# Sheets that contain tellurium, calculated minimum direct gap and interlayer binding energy

The table lists the minimum direct gap and interlayer binding energy of 11 sheets that contain tellurium. All values were calculated with PBE+D3(BJ) in GPAW.

| crystal | form | minimum direct gap (eV) | binding energy of the two layers (J/m²) |
|---|---|---|---|
| Al2TeSe | turned 180°, Se over a hollow | 1.78 | 0.2758 |
| InTe | turned 180°, Te over Te | 1.31 | 0.1761 |
| Y2Te2Se | parallel, Te over Y | 1.29 | 0.3338 |
| Ga2TeSe | turned 180°, Te over Ga | 0.96 | 0.2968 |
| MoTeSe | parallel, Se over Te | 0.83 | 0.3648 |
| ZnSnTe2 | parallel, Te over a hollow | 0.70 | 0.3343 |
| Sb2Te3 | parallel, Te over Te | 0.70 | 0.2443 |
| Bi2Te2S | parallel, Te over S | 0.62 | 0.4153 |
| WTeS | parallel, S over W | 0.60 | 0.6023 |
| SbAsTeSe2 | turned 180°, Se over As | 0.55 | 0.4072 |
| BiSbTe2Se | turned 180°, Te over Bi | 0.52 | 0.4066 |

A larger minimum direct gap usually goes with a lower interlayer binding energy in this table. Not all pairs follow the trend. Y2Te2Se has a larger minimum direct gap than Sb2Te3 (1.29 eV vs. 0.70 eV). Its interlayer binding energy is higher, though: 0.3338 J/m² vs. 0.2443 J/m².